## Computed mean nearest-neighbour distance, surface energy and density of states near the Fermi level for films that contain vanadium

This table lists the mean nearest-neighbour distance, surface energy and density of states near the Fermi level of 12 films that contain vanadium, calculated with r2SCAN in the unnamed code.

| crystal | crystal structure | film | mean nearest-neighbour distance (Å) | surface energy (J/m²) | DOS within 0.2 eV of the Fermi level (states/eV per atom) |
|---|---|---|---|---|---|
| HfVO4(010) | Cmmm | 13.2 Å | 1.9212 | 0.84 | 0.15 |
| TiVGe4(110) | F222 | 4.2 Å | 2.5659 | 1.00 | 0.42 |
| TiVC2(110) | P4/mmm | 16.8 Å | 2.0725 | 1.41 | 0.36 |
| V5S4(101) | I4/m | 11.8 Å | 2.3166 | 1.62 | 0.63 |
| VCrAs2(010) | Pmc2_1 | 12.3 Å | 2.3656 | 2.22 | 0.62 |
| VMoN2(10-10) | P-3m1 | 9.6 Å | 2.0293 | 2.26 | 0.48 |
| VB2(10-11) | P6/mmm | 3.9 Å | 1.8480 | 2.50 | 0.33 |
| TaVC2(10-10) | R-3m | 3.6 Å | 2.0232 | 2.86 | 0.53 |
| TaNb3V2C6(100) | C2/m | 4.6 Å | 2.0899 | 3.24 | 0.63 |
| V8Au(110) | I4/mmm | 6.3 Å | 2.5415 | 3.26 | 1.54 |
| V2AlC(10-10) | P6_3/mmc | 10.0 Å | 2.1570 | 3.28 | 0.70 |
| VCoB2(100) | I-4m2 | 4.4 Å | 1.9269 | 3.91 | 0.78 |

The density of states near the Fermi level and the surface energy mostly move together, so a higher density of states near the Fermi level usually means a higher surface energy. V5S4(101) and VB2(10-11) go against the trend. With 0.63 states/eV per atom against 0.33 states/eV per atom, V5S4(101) has the higher density of states near the Fermi level, yet its surface energy of 1.62 J/m² is lower than the 2.50 J/m² of VB2(10-11). The highest surface energy in the table belongs to VCoB2(100), at 3.91 J/m², and the lowest surface energy belongs to HfVO4(010), at 0.84 J/m².